This table gives the band gap, surface energy and mean nearest-neighbour distance of 10 films that contain selenium. All values were calculated with PBEsol using GPAW.

| crystal | crystal structure | film | band gap (eV) | surface energy (J/m²) | mean nearest-neighbour distance (Å) |
|---|---|---|---|---|---|
| CsKSe(110) | half-Heusler | 11.3 Å | 1.71 | 0.18 | 3.325 |
| Sn2TeSe(100) | C2/m | 21.3 Å | 0.00 | 0.37 | 2.944 |
| Pb3SeS2(11-20) | P-3m1 | 6.3 Å | 0.00 | 0.62 | 2.871 |
| SnPb2TeSe2(100) | Imm2 | 4.4 Å | 0.95 | 0.24 | 2.810 |
| ScSe(001) | rock salt | 10.8 Å | 0.00 | 0.44 | 2.682 |
| GePbSeS(010) | Pmn2_1 | 11.5 Å | 0.60 | 0.15 | 2.615 |
| TiSe(010) | Pnma | 3.4 Å | 0.00 | 0.82 | 2.540 |
| BaTiAg2Se4(010) | I222 | 11.2 Å | 0.68 | 0.20 | 2.539 |
| Zn5Te4Se(100) | Imm2 | 8.5 Å | 1.84 | 0.34 | 2.513 |
| NiSeS(001) | P2_1/c | 5.7 Å | 0.00 | 0.36 | 2.269 |

- Crystals with a larger band gap tend to have a lower surface energy, although the trend is not without exceptions.
- The tendency does not hold for Zn5Te4Se(100) and GePbSeS(010). The band gap of Zn5Te4Se(100) is larger (1.84 eV, against 0.60 eV for GePbSeS(010)). Its surface energy is higher (0.34 J/m², against 0.15 J/m²).
- I obtain the highest surface energy for TiSe(010), with 0.82 J/m², and the lowest for GePbSeS(010), with 0.15 J/m².